Calculated energy above the bulk and mean nearest-neighbour distance for sheets that contain tellurium

For 11 sheets that contain tellurium, the energy above the bulk and mean nearest-neighbour distance were computed at the PET-MAD-S 1.6+D3(BJ) level in UPET 0.3.1 and are listed here.

```
crystal               form  energy above the bulk (J/m²)  mean nearest-neighbour distance (Å)
TaIrTe4       single layer                         0.440                                 2.70
In2BiSbTe6    single layer                         0.353                                 2.96
InBiSb4Te9    single layer                         0.351                                 2.99
Sb4Te3Se2S    single layer                         0.334                                 2.86
Ga6TeSe3S2        2 layers                         0.300                                 2.43
GaTlGe2Te2    single layer                         0.289                                 2.59
Ga3In3Te2Se4      2 layers                         0.287                                 2.55
In4TeSeS2     single layer                         0.284                                 2.59
GaTe              2 layers                         0.276                                 2.53
GaTeCl            3 layers                         0.236                                 2.33
Ga2Te2ICl         4 layers                         0.214                                 2.45
```

The largest mean nearest-neighbour distance in the table was found for InBiSb4Te9, at 2.99 Å. The smallest mean nearest-neighbour distance was that of GaTeCl, at 2.33 Å. There was a general trend in the table for the mean nearest-neighbour distance to be larger when the energy above the bulk was higher. An exception to this was found in Ga6TeSe3S2 compared with In4TeSeS2: 0.300 J/m² against 0.284 J/m² for the energy above the bulk, which is higher for Ga6TeSe3S2, but 2.43 Å against 2.59 Å for the mean nearest-neighbour distance, which is smaller for Ga6TeSe3S2. The trend also failed for TaIrTe4 and InBiSb4Te9. Although TaIrTe4 had a higher energy above the bulk than InBiSb4Te9 (0.440 J/m² vs. 0.351 J/m²), the mean nearest-neighbour distance of TaIrTe4 (2.70 Å) was smaller than that of InBiSb4Te9 (2.99 Å).